**Crystals that contain yttrium: calculated mean nearest-neighbour distance and density**

For 19 crystals that contain yttrium, the table gives the mean nearest-neighbour distance and density as we calculate them with PBEsol, using VASP. The column of mean atomic masses needs no calculation, since the formula fixes it.

| crystal | structure | mean nearest-neighbour distance (Å) | mean atomic mass (u) | density (g/cm³) |
|---|---|---|---|---|
| YIr5 | P6/mmm | 2.69 | 175.00 | 17.111 |
| YCdPd | P-62m | 2.84 | 102.58 | 8.125 |
| YAgGe | P-62m | 2.78 | 89.80 | 7.483 |
| YTaNbInO8 | P2 | 1.96 | 50.46 | 6.801 |
| YHfCu2Si4 | P4mm | 2.54 | 63.35 | 6.547 |
| Y2Ti4AgAuO12 | Pm | 1.94 | 43.31 | 6.240 |
| YV2BiO8 | I-4 | 1.84 | 43.98 | 6.028 |
| YVO3 | cubic perovskite | 2.04 | 37.57 | 5.821 |
| YZrB4 | Pmmm | 2.08 | 37.23 | 5.670 |
| YSc2GaN4 | R-3m | 2.24 | 38.07 | 5.497 |
| Y2GaInO6 | P-3m1 | 2.17 | 45.83 | 5.449 |
| Y2ScNb | Pmm2 | 3.07 | 78.92 | 5.292 |
| Y3Sc6GaN10 | Pm | 2.20 | 37.31 | 5.134 |
| Y4SiO8 | C2/m | 2.02 | 39.36 | 4.858 |
| Y4PS3 | Pm-3m | 2.75 | 60.35 | 4.833 |
| YAl2Ni | P4/mmm | 2.82 | 50.39 | 4.828 |
| Y3Si2Br | P-3m1 | 2.84 | 67.13 | 4.503 |
| RbYMg4Sb4 | P2/m | 2.91 | 75.86 | 4.319 |
| YSc | WC type | 3.32 | 66.93 | 4.064 |

As a tendency, the table pairs a higher mean atomic mass with a larger mean nearest-neighbour distance. YIr5 and YSc go against this tendency. The mean atomic mass of YIr5 is higher (175.00 u against 66.93 u), yet its mean nearest-neighbour distance is smaller (2.69 Å against 3.32 Å). The mean nearest-neighbour distance ranges from 1.84 Å for YV2BiO8 to 3.32 Å for YSc. A close match in mean atomic mass (50.46 u for YTaNbInO8, 50.39 u for YAl2Ni) does not carry over to the mean nearest-neighbour distance, which is 1.96 Å for YTaNbInO8 and 2.82 Å for YAl2Ni.